The table below gives the calculated gap between filled and empty levels and maximum atomic spin moment of 8 point defects in crystals that contain hafnium, obtained with rSCAN in VASP 6.6.1. Relaxation of the structures had been done with PBE ahead of these runs.

```
crystal	crystal structure	defect	gap between filled and empty levels (eV)	max. spin moment of an atom (μB)
HfSiO4	F-43m	In-doped, cell of 24 atoms	0.0	0.10
ZrHfGe2O8	I-4	Ga-doped, cell of 24 atoms	0.0	0.11
Zr3HfO8	Pmm2	Bi-doped, cell of 24 atoms	0.2	0.14
HfSi2SnO8	Cmm2	Cl-doped, cell of 24 atoms	0.0	0.39
Zr3Hf2O10	I4/mmm	10% N	0.0	0.47
HfSi3O8	P2/m	6.25% N	0.3	0.52
HfTiO4	Cm	12.5% N	1.1	0.57
ZrHf3O8	Pmm2	Hf vacancy (site 1 of 2), cell of 23 atoms	0.4	0.87
```

On the whole, the maximum atomic spin moment is larger where the gap between filled and empty levels is larger. Not every pair fits. Bi-doped Zr3HfO8 has a gap between filled and empty levels of 0.2 eV and Zr3Hf2O10 with 10% N one of 0.0 eV, yet the maximum atomic spin moment of Bi-doped Zr3HfO8 (0.14 μB) is smaller than that of Zr3Hf2O10 with 10% N (0.47 μB).